## Antimony-doped crystals that contain germanium: calculated change in volume per atom and substitution energy

In a series of UPET calculations with PET-OMat-S, the change in volume per atom and substitution energy were determined for 15 antimony-doped crystals that contain germanium, and the table summarizes the outcome.

```
crystal,crystal structure,defect,change in volume (%),substitution energy (eV)
Ge7Sn,P3m1,"Sb-doped, cell of 32 atoms",0.42,0.173
Si2GeSn,Pmm2,"Sb-doped, cell of 24 atoms",2.66,0.321
SiGe7,P3m1,"Sb-doped, cell of 32 atoms",1.90,0.490
FeGe2,I4/mcm,"Sb-doped, cell of 24 atoms",2.28,0.530
Pt2Ge,P-62m,"Sb-doped, cell of 27 atoms",2.23,0.708
SiGe,zinc blende,"Sb-doped, cell of 32 atoms",1.59,0.736
Si3Ge,Pmc2_1,"Sb-doped, cell of 32 atoms",1.51,0.787
Si5Ge2Sn,P3m1,"Sb-doped, cell of 32 atoms",1.77,0.801
Si3Ge2,Imm2,"Sb-doped, cell of 30 atoms",1.70,0.802
Si7Ge3,R3m,"Sb-doped, cell of 30 atoms",1.69,0.876
Si6Ge,Cm,"Sb-doped, cell of 28 atoms",1.54,0.906
Si5Ge,C2/m,"Sb-doped, cell of 24 atoms",1.84,0.920
Si9Ge,I-4,"Sb-doped, cell of 30 atoms",1.86,0.936
Si3GeSn2N8,Pm,"Sb-doped, cell of 28 atoms",0.15,1.405
SiGeO4,P-42_1m,"Sb-doped, cell of 24 atoms",7.12,5.722
```

Of all the crystals listed, Sb-doped SiGeO4 shows the largest change in volume per atom (7.12 %) and Sb-doped Si3GeSn2N8 the smallest (0.15 %). Comparing the change in volume per atom with the substitution energy, we find no consistent pattern in these data. Energies of the defects are given for neutral defects and for exchange of atoms with the pure elements.